Calculated gap between filled and empty levels and maximum shift of a host atom of point defects in crystals that contain silicon

Using GFN1-xTB as implemented in tblite, we computed the gap between filled and empty levels and maximum shift of a host atom of 8 point defects in crystals that contain silicon. The table below summarizes these values.

```
crystal   crystal structure                                             defect  gap between filled and empty levels (eV)  max. shift of a host atom (Å)
Si3Ge                  P3m1                  Li interstitial, cell of 37 atoms                                      0.00                          0.064
Si3Ge13                  Cm       Ge vacancy (site 12 of 13), cell of 31 atoms                                      0.00                          2.358
SiGe4                  R-3m         Ge vacancy (site 2 of 4), cell of 29 atoms                                      0.00                          0.140
SiGe3                 P-4m2                Ge-on-Si antisite, cell of 32 atoms                                      0.21                          0.027
Si5Ge6Sn                 Cm  Sn-on-Ge antisite (site 5 of 6), cell of 36 atoms                                      0.27                          0.162
Si5Ge3                 C2/c  Ge-on-Si antisite (site 3 of 3), cell of 32 atoms                                      0.31                          0.043
Si2Ge                  C2/m  Ge-on-Si antisite (site 4 of 4), cell of 24 atoms                                      0.36                          0.053
Si4SnC5                 R3m                  Sn interstitial, cell of 31 atoms                                      0.59                          1.508
```

Across these crystals, knowing the gap between filled and empty levels says little about the maximum shift of a host atom.